Below are substitution energy and change in volume per atom of 12 point defects in crystals that contain sulfur, all computed with PET-OMat-S+D3(BJ) using UPET.

```
crystal,crystal structure,defect,substitution energy (eV),change in volume (%)
Ga2SeS,P-6m2,"In-doped, cell of 32 atoms",0.40,1.27
CdS,rock salt,"Ca-doped, cell of 32 atoms",-3.30,0.85
ZnS,P6_3mc,"Be-doped, cell of 36 atoms",-0.37,-1.78
Sc2S3,Fddd,"Sb-doped, cell of 40 atoms",3.60,1.04
Sb2TeSeS,P-1,"P-doped, cell of 30 atoms",1.02,-1.03
Y2MgS4,spinel,"Ti-doped, cell of 28 atoms",2.45,-2.80
K3NaS2O8,P-3m1,"Cs-doped, cell of 42 atoms",0.54,3.37
W2SeS3,P3m1,"Te-doped, cell of 24 atoms",1.41,3.34
MoS2,P6_3/mmc,"Na-doped, cell of 54 atoms",4.85,0.65
TiSnSeS3,P3m1,"As-doped, cell of 24 atoms",1.70,-1.22
Mg3CdS4,R3m,"Cu-doped, −1.5% biaxial strain in the (111) plane, cell of 32 atoms",1.52,-1.11
WS2,P6_3/mmc,"Sb-doped, +2.4% biaxial strain in the (0001) plane, cell of 24 atoms",2.20,1.63
```

Here the substitution energy and the change in volume per atom are not clearly related. Na-doped MoS2 shows the highest substitution energy here (4.85 eV), while Ca-doped CdS shows the lowest (-3.30 eV).

The defects are neutral, and their energies are for atoms exchanged with the pure elements.